## Films that contain tellurium and their ionisation energy and band gap

This table contains 7 films that contain tellurium. Their ionisation energy and band gap were computed with PBE in GPAW. Relaxation of the crystal structures had been carried out with PBEsol before these calculations.

| crystal | crystal structure | film | ionisation energy (eV) | band gap (eV) |
|---|---|---|---|---|
| Mg3TeSeS(11-20) | P3m1 | 10.6 Å | 5.553 | 2.2 |
| NaInTe2(101) | I4/mcm | 10.8 Å | 4.918 | 0.9 |
| IrSbTe(100) | Pca2_1 | 6.4 Å | 4.807 | 0.5 |
| ZnTe(110) | zinc blende | 10.7 Å | 5.109 | 1.8 |
| LiScTe2(11-20) | R3m | 9.2 Å | 4.656 | 0.8 |
| LiAgTe(110) | half-Heusler | 6.9 Å | 4.304 | 0.8 |
| SnPb3Te2Se2(100) | C2/m | 21.6 Å | 3.863 | 0.2 |

Values of ionisation energy extend from 3.863 eV, calculated for SnPb3Te2Se2(100), up to 5.553 eV, calculated for Mg3TeSeS(11-20). A larger band gap is in general accompanied by a higher ionisation energy. An exception is formed by LiAgTe(110) and IrSbTe(100): LiAgTe(110) has the larger band gap (0.8 eV against 0.5 eV), yet its ionisation energy is lower (4.304 eV against 4.807 eV).